## Films that contain silicon: density of states near the Fermi level and work function

This table contains calculated values of the density of states near the Fermi level and work function for 13 films that contain silicon. The calculations were made with WC in SIESTA. Relaxation of the crystal structures had been carried out with PBEsol in advance.

| crystal | crystal structure | film | DOS within 0.2 eV of the Fermi level (states/eV per atom) | work function (eV) |
|---|---|---|---|---|
| Si3C(11-20) | R3m | 5.0 Å | 0.362 | 4.965 |
| NiPtSi2(110) | P4mm | 6.9 Å | 0.272 | 4.936 |
| CoNiSi4(11-20) | R-3m | 9.4 Å | 0.392 | 4.930 |
| Co2NiSi6(100) | Immm | 5.7 Å | 0.475 | 4.824 |
| WMoSi4(110) | Cmme | 5.9 Å | 0.446 | 4.793 |
| TiPdSi2(010) | Pmc2_1 | 9.5 Å | 0.556 | 4.596 |
| WSiC2(11-20) | R3m | 7.7 Å | 0.401 | 4.552 |
| HfNiSi2(100) | Pmn2_1 | 3.8 Å | 0.416 | 4.274 |
| ZrPtSi2(100) | Pmn2_1 | 8.1 Å | 0.376 | 4.033 |
| TiVSi4(110) | F222 | 8.1 Å | 0.634 | 3.990 |
| Ti7Ru14Si5Pb2(110) | – | 15 Å, Pb at the surface | 0.468 | 3.939 |
| TiNbSi2(010) | Cmmm | 9.0 Å | 0.676 | 3.602 |
| SrPtSi(001) | P2_13 | 9.7 Å | 0.510 | 2.979 |

Among the crystals listed, the work function is largest for Si3C(11-20) at 4.965 eV and smallest for SrPtSi(001) at 2.979 eV. The density of states near the Fermi level mostly decreases as the work function increases. An exception is Co2NiSi6(100): its work function is larger than that of ZrPtSi2(100) (4.824 eV against 4.033 eV), yet its density of states near the Fermi level is higher (0.475 states/eV per atom against 0.376 states/eV per atom). For the 4 crystals that contain nickel, the work function averages 4.741 eV. The remaining crystals average 4.161 eV.